The following table gives the maximum atomic spin moment and density of states near the Fermi level of 8 crystals that contain titanium, as calculated with PBE in SIESTA. Unlike the other columns, the mean atomic mass was derived from the formula of each crystal rather than calculated.

```
crystal      structure  max. spin moment of an atom (μB)  DOS within 0.2 eV of the Fermi level (states/eV per atom)  mean atomic mass (u)
ScTiO3            R-3c                             0.767                                                       0.43                    28
Ti3Co3Si2Ge        P-6                             0.000                                                       0.81                    50
TiCrSe2          P-3m1                             3.548                                                       0.55                    64
Ti2Ag         P6_3/mmc                             0.992                                                       1.30                    68
Cs2TiAsP          Immm                             0.937                                                       0.39                    84
Ti3Ag5          P4/mmm                             0.789                                                       0.74                    85
Cs2HfTiBr6       P-3m1                             1.544                                                       0.24                    97
Hf2TiSe6          Immm                             0.699                                                       0.54                    98
```

No clear relation between the maximum atomic spin moment and the density of states near the Fermi level was evident in this table. Of the crystals in the table, TiCrSe2 had the largest maximum atomic spin moment, at 3.548 μB, and Ti3Co3Si2Ge the smallest, at 0.000 μB.